Calculated values of the substitution energy, change in volume per atom and distance to the site's neighbours are given below for 12 antimony-doped crystals. They were obtained with PBEsol, using the unnamed code.

\begin{tabular}{lrrrrr}
\hline
crystal & crystal structure & defect & substitution energy (eV) & change in volume (\%) & mean distance to neighbours (Å) \\
\hline
NiO & R-3m & Sb-doped, cell of 28 atoms & 1.429 & 5.1 & 2.26 \\
Zn3CdSe4 & P-43m & Sb-doped, cell of 32 atoms & 3.078 & 2.6 & 2.78 \\
TiSnS4 & Imma & Sb-doped, cell of 36 atoms & 0.521 & 0.3 & 2.57 \\
Nb3Si & Pm-3n & Sb-doped, cell of 32 atoms & 0.439 & 1.5 & 2.91 \\
SrAgBiSe3 & P2\_1/m & Sb-doped, cell of 24 atoms & 0.388 & -0.8 & 2.89 \\
Y2Al3SiSn & Cm & Sb-doped, cell of 28 atoms & -0.181 & 0.0 & 2.95 \\
InNi3 & Cu3Au type & Sb-doped, cell of 32 atoms & -0.710 & -0.2 & 2.59 \\
CsGeBr3 & R3m & Sb-doped, cell of 35 atoms & 1.115 & -0.3 & 2.80 \\
Ti2Sn & P6\_3/mmc & Sb-doped, cell of 36 atoms & -0.118 & -0.1 & 2.90 \\
Mo5Si3 & I4/mcm & Sb-doped, cell of 48 atoms & 3.181 & 1.4 & 2.66 \\
Ge15Sn & P3m1 & Sb-doped, cell of 48 atoms & 0.705 & 1.3 & 2.66 \\
HfSiC2 & P6\_3mc & Sb-doped, +0.8\% biaxial strain in the (0001) plane, cell of 32 atoms & 2.363 & 1.7 & 2.16 \\
\hline
\end{tabular}

The substitution energy tends to be higher where the change in volume per atom is larger. Comparison of Sb-doped NiO with Sb-doped Mo5Si3 shows a departure from this pattern. The change in volume per atom of Sb-doped NiO is larger (5.1 % compared with 1.4 %), whereas its substitution energy is lower (1.429 eV compared with 3.181 eV). Among the crystals listed, Sb-doped NiO has the largest change in volume per atom, at 5.1 %, whereas the smallest change in volume per atom, −0.8 %, belongs to Sb-doped SrAgBiSe3. Only neutral defects are considered, and the atoms added or removed are exchanged with the pure elements.